## Band gap, lattice parameter a and density of crystals of space group P-4m2 that contain tellurium

Here we have 11 crystals of space group P-4m2 that contain tellurium, and for each one the table lists the band gap, lattice parameter a and density, which we calculated with r2SCAN in VASP.

| crystal | band gap (eV) | a (Å) | density (g/cm³) |
|---|---|---|---|
| Th2SbPTe2 | 0.000 | 4.341 | 8.49 |
| Hg6Te5S | 0.000 | 4.592 | 7.65 |
| Hg4TeS3 | 0.000 | 4.334 | 7.51 |
| HgZnTe2 | 0.467 | 4.470 | 6.79 |
| ZnCdTe2 | 1.339 | 4.468 | 5.65 |
| Cd6Te5S | 1.069 | 4.572 | 5.57 |
| Zn6Te5S | 1.650 | 4.247 | 5.47 |
| LiIn3Sb2Te2 | 0.575 | 4.593 | 5.15 |
| NaIn3Sb2Te2 | 0.471 | 4.609 | 4.87 |
| MgCdTe2 | 1.992 | 4.611 | 4.72 |
| Ca4Te3Se | 3.042 | 5.445 | 3.42 |

In the series Zn6Te5S 1.650 eV, Cd6Te5S 1.069 eV, Hg6Te5S 0.000 eV, one element is swapped for the next one down its group, and the band gap decreases at each step. Now compare band gap with density: crystals with a larger band gap mostly have a lower density. If you compare ZnCdTe2 with NaIn3Sb2Te2, it goes against the trend. ZnCdTe2 has the larger band gap (1.339 eV against 0.471 eV), and still its density (5.65 g/cm³) is higher than that of NaIn3Sb2Te2 (4.87 g/cm³). Averaged over the 3 crystals that contain mercury, the band gap is 0.156 eV, while the others come to 1.267 eV.